We look at 16 crystals of two elements in this table. The minimum direct gaps were calculated with LDA, using GPAW 26.7.0. We did not relax the structures with the same method. That step was done with HSE06. Unlike the other columns, the mean atomic mass depends only on the formula.

| crystal | structure | minimum direct gap (eV) | mean atomic mass (u) |
|---|---|---|---|
| SiO2 | C222_1 | 5.464 | 20.0 |
| GeO2 | Pbcn | 2.049 | 34.9 |
| PbS2 | Fd-3m | 0.381 | 90.4 |
| HfO2 | P4_2/nmc | 4.620 | 70.2 |
| Li2O | antifluorite | 5.472 | 10.0 |
| BeSe | zinc blende | 4.096 | 44.0 |
| TeO2 | P4_12_12 | 2.891 | 53.2 |
| SiC | P6_3mc | 3.305 | 20.0 |
| SiC | zinc blende | 4.594 | 20.0 |
| ZnTe | P6_422 | 0.209 | 96.5 |
| In2O3 | R-3c | 1.160 | 55.5 |
| ZnS | P4_2/mnm | 1.972 | 48.7 |
| Ga2S3 | Cc | 1.543 | 47.1 |
| SiC | P3m1 | 3.021 | 20.0 |
| ZnS | zinc blende | 1.856 | 48.7 |
| RuSi | P2_13 | 0.314 | 64.6 |

Li2O has the largest minimum direct gap in the table, at 5.472 eV. ZnTe has the smallest minimum direct gap, at 0.209 eV. The minimum direct gap and the mean atomic mass mostly move in opposite directions here. Where the minimum direct gap is larger, the mean atomic mass is usually lower. The tendency does not always hold. For HfO2 the minimum direct gap is 4.620 eV, for GeO2 it is 2.049 eV. The mean atomic mass of HfO2 is 70.2 u, which is higher than the 34.9 u of GeO2. Among the crystals that contain sulfur, 4 in all, the mean minimum direct gap is 1.438 eV. Among the others it is 3.100 eV. A similar minimum direct gap does not mean a similar mean atomic mass. HfO2 and SiC (zinc blende) show this: 4.620 eV and 4.594 eV for the minimum direct gap, but 70.2 u and 20.0 u for the mean atomic mass.